For 8 point defects in crystals that contain zinc we calculated the change in volume per atom, maximum atomic spin moment and distance to the site's neighbours with PBEsol in GPAW, and the results are in the table below.

```json
[
  {"crystal": "ZnGeSeC", "crystal structure": "I2_12_12_1", "defect": "12.5% Li", "change in volume (%)": 0.14, "max. spin moment of an atom (μB)": 0.108, "mean distance to neighbours (Å)": 2.170},
  {"crystal": "ZnSiO3", "crystal structure": "Ibam", "defect": "25% In", "change in volume (%)": -11.15, "max. spin moment of an atom (μB)": 0.149, "mean distance to neighbours (Å)": 2.026},
  {"crystal": "K6ZnS4", "crystal structure": "P6_3mc", "defect": "6.25% As", "change in volume (%)": 1.16, "max. spin moment of an atom (μB)": 0.258, "mean distance to neighbours (Å)": 2.470},
  {"crystal": "ZnO", "crystal structure": "P4_2/mnm", "defect": "6.25% Cu", "change in volume (%)": 0.00, "max. spin moment of an atom (μB)": 0.555, "mean distance to neighbours (Å)": 1.989},
  {"crystal": "ZnGeO3", "crystal structure": "R-3", "defect": "Cu-doped, cell of 40 atoms", "change in volume (%)": -0.11, "max. spin moment of an atom (μB)": 0.629, "mean distance to neighbours (Å)": 2.019},
  {"crystal": "ZnCo2S4", "crystal structure": "spinel", "defect": "Mn-doped, cell of 28 atoms", "change in volume (%)": 0.83, "max. spin moment of an atom (μB)": 2.031, "mean distance to neighbours (Å)": 2.286},
  {"crystal": "ZnS", "crystal structure": "zinc blende", "defect": "25% Co", "change in volume (%)": -2.55, "max. spin moment of an atom (μB)": 2.128, "mean distance to neighbours (Å)": 2.252},
  {"crystal": "Cu2ZnSnS4", "crystal structure": "I-4", "defect": "25% Mn, −0.8% biaxial strain in the (001) plane", "change in volume (%)": 2.30, "max. spin moment of an atom (μB)": 3.724, "mean distance to neighbours (Å)": 2.324}
]
```

There is a rough trend that the distance to the site's neighbours is larger where the change in volume per atom is larger. ZnO with 6.25% Cu and ZnSiO3 with 25% In do not follow this. The change in volume per atom of ZnO with 6.25% Cu is larger (0.00 % versus -11.15 %), but its distance to the site's neighbours of 1.989 Å is smaller than the 2.026 Å of ZnSiO3 with 25% In.